**Table of formation energy and lattice parameter a, crystals of space group P4/mmm**

For 10 crystals of space group P4/mmm, the formation energy and lattice parameter a were calculated with vdW-DF in SIESTA 5.4.2. The values are given below.

```
crystal,formation energy (eV/atom),a (Å)
Mn2Cr2C,0.12,3.7666
LiMgH2,-0.09,3.8188
TaAl3Ni2,-0.50,2.9000
NbAl3Ni2,-0.52,2.9099
TiNbAl2Ru4,-0.73,4.3926
ZrNbC2,-0.85,3.2837
HfNbC2,-0.89,3.2627
ZrHfN2,-1.92,3.2677
Ba2ZrTiO6,-3.58,4.1886
CaF2,-4.15,3.7625
```

Lattice parameter a: maximum for TiNbAl2Ru4 (4.3926 Å), minimum for TaAl3Ni2 (2.9000 Å). No clear relation between the formation energy and the lattice parameter a is seen in this table.